We calculated the surface energy and mean nearest-neighbour distance of 9 films with (001) faces with PET-OMAD-S, using UPET. The results are summarized in the table.

```
crystal,crystal structure,film,surface energy (J/m²),mean nearest-neighbour distance (Å)
InTe(001),rock salt,12.6 Å,0.2,3.01
PbSe(001),rock salt,9.3 Å,0.3,2.97
GaPd2(001),Pnma,3.9 Å,1.6,2.49
NbPS(001),Immm,12.0 Å,1.4,2.44
TiCu2(001),Cmcm,6.5 Å,1.7,2.53
NbPdSi(001),Pnma,7.4 Å,2.3,2.49
LuS(001),rock salt,15.9 Å,0.3,2.63
SrSi(001),Cmcm,16.2 Å,0.7,2.80
TiSiGe(001),C2/c,10.8 Å,1.8,2.53
```

- At 3.01 Å, the mean nearest-neighbour distance of InTe(001) is the largest in the set. At the other end is NbPS(001), with 2.44 Å.
- As a rule, the surface energy is lower where the mean nearest-neighbour distance is larger, though the trend is not strict.
- One exception is TiSiGe(001). Its mean nearest-neighbour distance of 2.53 Å is larger than the 2.44 Å of NbPS(001), but its surface energy, 1.8 J/m², is higher than that of NbPS(001), 1.4 J/m².